### Comparison of point defects in crystals that contain selenium by distance to the site's neighbours and change in volume per atom

The table lists distance to the site's neighbours and change in volume per atom for 7 point defects in crystals that contain selenium, calculated with rVV10 in the unnamed plane-wave code.

\begin{tabular}{lrrrr}
\hline
crystal & crystal structure & defect & mean distance to neighbours (Å) & change in volume (\%) \\
\hline
Al3Ga5Se4S4 & P3m1 & Sb-doped, cell of 48 atoms & 2.6187 & 1.68 \\
Hf2Te3Se & P3m1 & As-doped, cell of 24 atoms & 2.6607 & 0.94 \\
TiNbSe & P4/nmm & Br-doped, cell of 24 atoms & 2.7738 & 0.66 \\
WSe2 & P6\_3/mmc & Sb-doped, cell of 24 atoms & 2.7979 & 1.54 \\
Pt3Se2S4 & P-3m1 & 16.7\% Bi & 2.8581 & 3.96 \\
SbAsSe3 & Pnma & Sn-doped, cell of 40 atoms & 2.9874 & -0.45 \\
GaTlSeS & P-6m2 & 5.56\% Pb & 3.0338 & 1.18 \\
\hline
\end{tabular}

The distance to the site's neighbours is largest for GaTlSeS with 5.56% Pb, at 3.0338 Å, and smallest for Sb-doped Al3Ga5Se4S4, at 2.6187 Å. The distance to the site's neighbours and the change in volume per atom show no clear relation here.